## Volume per atom, band gap and density for a set of crystals of space group R-3m that contain tellurium

For 9 crystals of space group R-3m that contain tellurium we computed the volume per atom, band gap and density at the r2SCAN level in VASP. The results are given in the following table.

| crystal | volume per atom (Å³) | band gap (eV) | density (g/cm³) |
|---|---|---|---|
| Sr2TeSe | 34.16 | 2.2 | 4.6 |
| SrCaTe2 | 35.02 | 2.0 | 4.5 |
| LaCuTe2 | 29.27 | 1.0 | 6.5 |
| ScAgTe2 | 26.91 | 0.6 | 6.3 |
| GeSnTe2 | 29.45 | 0.2 | 6.3 |
| Te | 32.47 | 0.0 | 6.5 |
| As2Te | 24.05 | 0.0 | 6.4 |
| BiTe | 33.33 | 0.0 | 8.4 |
| Pt3Te4 | 24.51 | 0.0 | 10.6 |

The band gap and the density mostly move in opposite directions here. A crystal with a larger band gap usually has a lower density. One exception is LaCuTe2 compared with GeSnTe2: LaCuTe2 has the larger band gap of the two (1.0 eV against 0.2 eV), yet its density is higher (6.5 g/cm³ against 6.3 g/cm³).